Table of electron affinity, ionisation energy and band gap for films that contain aluminium

Calculated electron affinity, ionisation energy and band gap are given for 17 films that contain aluminium. The calculations used HSE06@PBE and were run in GPAW. The calculations were performed on structures previously relaxed with PBEsol.

| crystal | crystal structure | film | electron affinity (eV) | ionisation energy (eV) | band gap (eV) |
|---|---|---|---|---|---|
| Al2In3SbP4(010) | Cm | 6.2 Å | 4.5 | 5.660 | 1.114 |
| Al5AsP4(100) | I-4 | 17.4 Å | 4.4 | 5.571 | 1.149 |
| AlGaO3(001) | C2/m | 11.1 Å | 4.3 | 8.013 | 3.679 |
| GaAlAs2(11-20) | P3m1 | 6.0 Å | 4.3 | 5.763 | 1.456 |
| AlInP2(11-20) | P3m1 | 6.0 Å | 4.2 | 6.018 | 1.817 |
| AlGaAsP(010) | Pmc2_1 | 13.6 Å | 3.9 | 5.551 | 1.698 |
| AlGaIn3P5(010) | Cm | 8.1 Å | 3.8 | 5.789 | 1.948 |
| Al2GaInP4(11-20) | P3m1 | 9.8 Å | 3.7 | 5.912 | 2.237 |
| Al3InN4(11-20) | P3m1 | 8.0 Å | 3.6 | 6.144 | 2.523 |
| Al2GaAs2P(11-20) | P3m1 | 4.0 Å | 3.4 | 6.020 | 2.605 |
| LiAlS2(11-20) | P3m1 | 11.3 Å | 3.3 | 6.775 | 3.505 |
| AlN(110) | zinc blende | 10.8 Å | 2.7 | 6.541 | 3.878 |
| LiAlF4(110) | – | 9 Å, F at the surface | 2.6 | 11.489 | 8.915 |
| AlB2N3(11-20) | P3m1 | 8.2 Å | 2.6 | 6.217 | 3.646 |
| AlBN2(11-20) | R3m | 5.7 Å | 2.3 | 6.204 | 3.898 |
| GaAlN2(001) | – | 8 Å, Al at the surface | 2.3 | 5.701 | 3.441 |
| Y2AlGaN4(010) | Cm | 8.7 Å | 1.9 | 4.301 | 2.426 |

The band gap ranges from 1.114 eV for Al2In3SbP4(010) to 8.915 eV for LiAlF4(110). There is a tendency for the band gap to be larger in crystals whose ionisation energy is higher, with some exceptions.

GaAlAs2(11-20) and Y2AlGaN4(010) do not follow this tendency. GaAlAs2(11-20) has the higher ionisation energy (5.763 eV against 4.301 eV), but its band gap (1.456 eV) is smaller than that of Y2AlGaN4(010) (2.426 eV). A further exception is AlInP2(11-20). Its ionisation energy is higher than that of GaAlN2(001) (6.018 eV against 5.701 eV), yet its band gap is smaller (1.817 eV against 3.441 eV). For the 7 crystals in the table that contain phosphorus, the band gap averages 1.795 eV. The remaining crystals average 3.737 eV.